## Computed band gap and formation energy of crystals that contain magnesium

For 10 crystals that contain magnesium, the table gives the band gap and formation energy. The values come from calculations with PBEsol, carried out in GPAW. The formula alone fixes the mean atomic mass listed in the table.

<table>
<tr><th>crystal</th><th>structure</th><th>mean atomic mass (u)</th><th>band gap (eV)</th><th>formation energy (eV/atom)</th></tr>
<tr><td>MgZrAl2O6</td><td>Pmma</td><td>27</td><td>3.3</td><td>−3.0414</td></tr>
<tr><td>MgWH2O5</td><td>P-1</td><td>32</td><td>4.6</td><td>−1.9956</td></tr>
<tr><td>MgPt3O6</td><td>Cmmm</td><td>71</td><td>0.3</td><td>−1.0452</td></tr>
<tr><td>LiMgSb</td><td>half-Heusler</td><td>51</td><td>0.0</td><td>−0.3753</td></tr>
<tr><td>MgZrH6</td><td>R-3m</td><td>15</td><td>0.0</td><td>−0.2635</td></tr>
<tr><td>Mg2Zn3HgTe6</td><td>P3m1</td><td>101</td><td>0.6</td><td>−0.4787</td></tr>
<tr><td>Mg4SiGe2SnO12</td><td>P1</td><td>29</td><td>0.7</td><td>−2.1377</td></tr>
<tr><td>MgZn3Ge4Te12</td><td>Pm</td><td>102</td><td>0.0</td><td>−0.1026</td></tr>
<tr><td>Mg2Sb</td><td>I4/mmm</td><td>57</td><td>0.0</td><td>−0.3001</td></tr>
<tr><td>SrMg2CO</td><td>P3m1</td><td>33</td><td>0.0</td><td>−0.7275</td></tr>
</table>

On the whole, the crystals with the higher formation energy are those with the smaller band gap. Compare MgWH2O5 with MgZrAl2O6. The formation energy is −1.9956 eV/atom for MgWH2O5 and −3.0414 eV/atom for MgZrAl2O6. The band gap, however, is 4.6 eV for MgWH2O5 and 3.3 eV for MgZrAl2O6, so it is larger for MgWH2O5. Averaged over the 5 crystals that contain oxygen, the band gap is 1.8 eV. For the remaining crystals the mean is 0.1 eV.